A table of density, elastic constant C12 and elastic constant C13 for crystals of four elements

For 13 crystals of four elements I computed the density, elastic constant C12 and elastic constant C13 with PET-OMat-S in UPET 0.3.1. The table gives the results.

\begin{tabular}{lrrr}
\hline
crystal & density (g/cm³) & C12 (GPa) & C13 (GPa) \\
\hline
HfV2SiO8 (I-4) & 6.054 & 162.34 & 130.73 \\
SrCoCO2 (P4/mmm) & 5.263 & 109.24 & 37.01 \\
SrCaLi2H6 (P4/mmm) & 2.390 & 12.31 & 9.44 \\
Sr2TaVO6 (P4/mmm) & 6.402 & 105.99 & 80.71 \\
KNaNbSe2 (P3m1) & 3.796 & 18.04 & 11.55 \\
Ti3W3SiGe2 (P-62m) & 10.279 & 146.85 & 139.75 \\
Al3Co3CuPt (P4mm) & 8.786 & 144.60 & 150.02 \\
RbTiCuN2 (P-4m2) & 4.401 & 75.64 & 23.82 \\
V6AlSiC4 (P-6m2) & 5.221 & 81.76 & 134.28 \\
GaIn2SbP2 (P3m1) & 4.845 & 31.07 & 29.05 \\
W2Mo2Si7Ge (P4mm) & 8.290 & 129.91 & 98.46 \\
Ti3Co3Si2Ge (P-62m) & 6.242 & 103.98 & 134.08 \\
TiV2RuO6 (R3) & 5.394 & 396.11 & 163.89 \\
\hline
\end{tabular}

In general, where the elastic constant C12 is higher, the elastic constant C13 tends to be higher too. An exception to this tendency: SrCoCO2 has an elastic constant C12 of 109.24 GPa, above the 81.76 GPa of V6AlSiC4, but its elastic constant C13 (37.01 GPa) is lower than that of V6AlSiC4 (134.28 GPa). HfV2SiO8 likewise does not follow the tendency when compared with Al3Co3CuPt. Its elastic constant C12 is higher (162.34 GPa versus 144.60 GPa), but its elastic constant C13 is lower (130.73 GPa versus 150.02 GPa).

These calculations do not show whether all of these crystals can be made, and some of them exist only on paper.